I ran rev-vdW-DF2 calculations in VASP 6.6.1 on 16 crystals that contain boron, and the table below collects their formation energy and mean nearest-neighbour distance. The mean atomic mass needs no calculation. It is fixed by the formula.

```
crystal    structure  formation energy (eV/atom)  mean atomic mass (u)  mean nearest-neighbour distance (Å)
InBP2          P-6m2                        0.97                 46.89                                2.243
Ga2BSbN4       P-6m2                        0.74                 41.01                                1.889
GaBAs2         P-6m2                        0.67                 57.59                                2.190
AuBBrN          P3m1                        0.66                 75.42                                1.814
AlGaB2Sb4       Pmm2                        0.64                 75.67                                2.508
GaBSb2          Aem2                        0.47                 81.01                                2.384
AlBSb2          C2/m                        0.33                 70.33                                2.219
AgAuB2C2       P-3m1                        0.33                 58.41                                1.969
AlGaB2P4        Pmm2                        0.30                 30.28                                2.155
Al2B4P3N3       P3m1                       -0.02                 19.35                                1.836
AlB3As2N2       Pmm2                       -0.04                 29.66                                1.633
AlInBN3         Cmcm                       -0.43                 32.44                                1.688
Al4B4SbN7       Pmm2                       -0.44                 23.19                                1.631
TiBPN          P-6m2                       -0.65                 25.91                                1.899
Al3B3PN5          Cm                       -0.71                 17.87                                1.609
Y2GaBN4         Pmm2                       -0.72                 39.30                                1.833
```

For formation energy, the range runs from -0.72 eV/atom for Y2GaBN4 up to 0.97 eV/atom for InBP2. I see a tendency for a higher formation energy to go with a higher mean atomic mass. It is not without exceptions.

Compare Al2B4P3N3 with Y2GaBN4: Al2B4P3N3 has the higher formation energy (-0.02 eV/atom versus -0.72 eV/atom), but a mean atomic mass (19.35 u) that is lower than that of Y2GaBN4 (39.30 u). The 9 crystals that contain nitrogen have a mean formation energy of -0.18 eV/atom. The others average 0.53 eV/atom. Whether each crystal here can actually be made is beyond what these calculations show. Some exist only on paper.